Listed below are the calculated elastic constant C11, elastic constant C33 and Debye temperature of 12 crystals that contain rhodium. All values come from SevenNet-l3i5 calculations carried out in SevenNet 0.13.0.

```json
[
  {"crystal": "NbRhIr2 (P4/mmm)", "C11 (GPa)": 387, "C33 (GPa)": 373.0, "elastic Debye temperature (K)": 320},
  {"crystal": "Co2NiRh (P3m1)", "C11 (GPa)": 341, "C33 (GPa)": 402.5, "elastic Debye temperature (K)": 413},
  {"crystal": "Cu2PtRh (R3m)", "C11 (GPa)": 316, "C33 (GPa)": 291.2, "elastic Debye temperature (K)": 304},
  {"crystal": "TaCo2Rh (P4/mmm)", "C11 (GPa)": 311, "C33 (GPa)": 250.3, "elastic Debye temperature (K)": 307},
  {"crystal": "CuRh (WC type)", "C11 (GPa)": 306, "C33 (GPa)": 302.9, "elastic Debye temperature (K)": 343},
  {"crystal": "CoRh (WC type)", "C11 (GPa)": 269, "C33 (GPa)": 366.8, "elastic Debye temperature (K)": 377},
  {"crystal": "FeRhGe (P-62m)", "C11 (GPa)": 242, "C33 (GPa)": 178.5, "elastic Debye temperature (K)": 300},
  {"crystal": "Ta2Al3Rh (P6_3/mmc)", "C11 (GPa)": 240, "C33 (GPa)": 277.0, "elastic Debye temperature (K)": 331},
  {"crystal": "Al3NiPtRh (P4mm)", "C11 (GPa)": 196, "C33 (GPa)": 190.3, "elastic Debye temperature (K)": 258},
  {"crystal": "Al3CuRh (P-3m1)", "C11 (GPa)": 175, "C33 (GPa)": 252.1, "elastic Debye temperature (K)": 368},
  {"crystal": "Rh3Si2Se2 (R-3m)", "C11 (GPa)": 161, "C33 (GPa)": 434.4, "elastic Debye temperature (K)": 342},
  {"crystal": "EuAl9PdRh (P-6m2)", "C11 (GPa)": 130, "C33 (GPa)": 73.6, "elastic Debye temperature (K)": 277}
]
```

The Debye temperature ranges from 258 K for Al3NiPtRh to 413 K for Co2NiRh. In most cases, the crystals with a higher Debye temperature are also those with a higher elastic constant C33. An exception is found in Al3CuRh and NbRhIr2: although the Debye temperature of Al3CuRh is higher (368 K against 320 K), its elastic constant C33 is lower than that of NbRhIr2 (252.1 GPa against 373.0 GPa). Separating the 3 crystals that contain cobalt from the rest gives a mean Debye temperature of 366 K for the former and 316 K for the latter.